Crystals that contain palladium, calculated densities of states near the Fermi level

For 11 crystals that contain palladium, the densities of states near the Fermi level were calculated with LDA. The calculations were run in GPAW, and the results are collected in the table. All structures had been relaxed beforehand, with PBE. The mean atomic mass is derived from the formula of each crystal rather than calculated.

```
crystal            DOS within 0.2 eV of the Fermi level (states/eV per atom)  mean atomic mass (u)
CaPd2Ge2 (I4/mmm)                                                       0.55                 79.64
AgPdSn8 (C222)                                                          0.45                116.40
PdPtSi2 (P2_1/m)                                                        0.27                 89.42
Au5Pd3 (P4mm)                                                           0.59                163.01
GaNiCuPd (F-43m)                                                        0.54                 74.60
Al4NiPd (P4/mmm)                                                        0.46                 45.51
Fe2CoPd (P2/m)                                                          1.06                 69.26
NiPdSi (P3m1)                                                           0.42                 64.40
CoPdGe (P-62m)                                                          1.04                 79.33
Al4AgPd (P4/mmm)                                                        0.33                 53.70
Hf2PdH2 (I4/mmm)                                                        0.68                 93.08
```

The density of states near the Fermi level of Fe2CoPd, 1.06 states/eV per atom, is the highest value in the table. At the other end, 0.27 states/eV per atom is obtained for PdPtSi2. No clear relation between density of states near the Fermi level and mean atomic mass is seen in this table.